Crystals of space group P-4m2, mean nearest-neighbour distance, density and density of states near the Fermi level from calculation

The mean nearest-neighbour distance, density and density of states near the Fermi level of 10 crystals of space group P-4m2 were calculated with r2SCAN in VASP 6.6.1 and are tabulated below. The mean atomic mass is not a calculated result but follows from the chemical formula.

```
crystal,mean nearest-neighbour distance (Å),density (g/cm³),DOS within 0.2 eV of the Fermi level (states/eV per atom),mean atomic mass (u)
Pt2WMo5,2.57,14.06,0.89,132
TaIr2Mo5,2.57,13.85,1.02,131
Ca3Hf3Pb2C2,2.51,8.65,0.52,109
Al2Ni2CuPt,2.42,7.87,0.59,72
La3V3Tl2C2,2.47,7.76,0.38,100
SnPb3,2.96,7.63,0.21,185
GeSnPb2,2.81,7.13,0.17,151
Li3MgCd4,2.88,5.44,0.26,62
Ca3Zr3In2C2,2.54,4.99,0.28,65
Al2AsN,2.09,3.80,0.14,36
```

The density ranges from 3.80 g/cm³ for Al2AsN to 14.06 g/cm³ for Pt2WMo5. A higher density of states near the Fermi level tends to go with a higher density. The tendency does not hold for Ca3Zr3In2C2 and SnPb3: the density of states near the Fermi level of Ca3Zr3In2C2 is higher (0.28 states/eV per atom against 0.21 states/eV per atom), while its density is lower (4.99 g/cm³ against 7.63 g/cm³).